Crystals that contain magnesium: mean nearest-neighbour distance, Fermi velocity, formation energy and density of states near the Fermi level

For 11 crystals that contain magnesium I calculated the mean nearest-neighbour distance, Fermi velocity, formation energy and density of states near the Fermi level with r2SCAN, using VASP, and collected the results below.

```
crystal             mean nearest-neighbour distance (Å)  mean Fermi velocity (×10⁵ m/s)  formation energy (eV/atom)  DOS within 0.2 eV of the Fermi level (states/eV per atom)
BaMg2Pb (P4/mmm)                                  3.339                            5.48                      −0.105                                                       0.62
SrMg2Pb (P4/mmm)                                  3.308                            6.82                      −0.111                                                       0.49
CaMg3 (Fm-3m)                                     3.228                            6.83                      −0.051                                                       0.49
Mg2Bi (P6/mmm)                                    3.098                            9.86                       0.110                                                       0.47
Li2LuMg (Heusler)                                 3.050                            3.30                       0.105                                                       1.02
Mg2AgGe (F-43m)                                   2.909                            8.71                       0.074                                                       0.45
MgAu3 (Cu3Au type)                                2.904                           11.21                      −0.397                                                       0.30
MgInAg2 (Heusler)                                 2.897                           14.94                      −0.162                                                       0.19
MgAl2Ga (I-4m2)                                   2.897                           13.12                       0.003                                                       0.33
MgGaNi2 (Heusler)                                 2.533                            5.42                      −0.326                                                       0.59
LiMgH2 (P4/mmm)                                   2.030                            6.69                      −0.039                                                       0.20
```

The Fermi velocity runs from 3.30 ×10⁵ m/s for Li2LuMg up to 14.94 ×10⁵ m/s for MgInAg2. There is a rough inverse trend. A higher Fermi velocity usually comes with a lower density of states near the Fermi level. Mg2Bi and LiMgH2 go against this. Mg2Bi has the higher Fermi velocity of the two (9.86 ×10⁵ m/s against 6.69 ×10⁵ m/s), yet its density of states near the Fermi level is higher: 0.47 states/eV per atom against 0.20 states/eV per atom.